Calculated minimum direct gaps, crystals of space group P3m1

This entry records the minimum direct gaps of 8 crystals of space group P3m1. The values came from B3LYP calculations run in PySCF 2.15.1. Geometry: relaxed with PBEsol prior to the calculations recorded here. The column for mean atomic mass came from the chemical formula alone, not from any calculation.

\begin{tabular}{lrr}
\hline
crystal & minimum direct gap (eV) & mean atomic mass (u) \\
\hline
LaAlO3 & 4.7 & 43 \\
SiGe3 & 1.3 & 61 \\
Al2PN & 0.8 & 25 \\
Zn2SeS & 2.9 & 60 \\
LaScO3 & 5.7 & 46 \\
AlGa2N3 & 4.0 & 35 \\
Y2CdSe4 & 1.6 & 87 \\
Cd2SeS & 2.0 & 84 \\
\hline
\end{tabular}

In this table, knowing the minimum direct gap of a crystal said little about its mean atomic mass. LaScO3 came out with the largest minimum direct gap (5.7 eV), while Al2PN had the smallest minimum direct gap (0.8 eV).